## Table of formation energy and net spin moment per atom for crystals of four elements

Using VASP 6.6.1 with PBE+U, we calculated the formation energy and net spin moment per atom of 7 crystals of four elements. The table summarises these values. We should keep in mind that the mean atomic mass comes from the formula alone, not from the calculations.

| crystal | structure | formation energy (eV/atom) | mean atomic mass (u) | net moment per atom (μB) |
|---|---|---|---|---|
| Zn2CoW2O8 | C2/c | -1.877 | 52.72 | 0.077 |
| VNiSb2O6 | P2_1/c | -1.785 | 44.91 | 0.300 |
| K2CoGe2O6 | C222_1 | -2.031 | 34.40 | 0.273 |
| Sr2Fe2Ni5F18 | P-1 | -2.790 | 34.16 | 0.222 |
| LiMn2AgF6 | P2_1/m | -2.629 | 33.87 | 0.000 |
| RbNa2Co2F7 | Fmmm | -2.661 | 31.86 | 0.000 |
| SrNi2B2O6 | I4/mcm | -2.325 | 29.33 | 0.000 |

Crystals with a higher mean atomic mass mostly have a larger net spin moment per atom as well, although this is a tendency rather than a strict rule. An exception appears with Zn2CoW2O8 and K2CoGe2O6. The net spin moment per atom of Zn2CoW2O8 is smaller (0.077 μB, against 0.273 μB for K2CoGe2O6), even though Zn2CoW2O8 has the higher mean atomic mass (52.72 u, against 34.40 u). K2CoGe2O6 and LiMn2AgF6 have nearly the same mean atomic mass (34.40 u and 33.87 u), yet their values of net spin moment per atom differ clearly: 0.273 μB against 0.000 μB.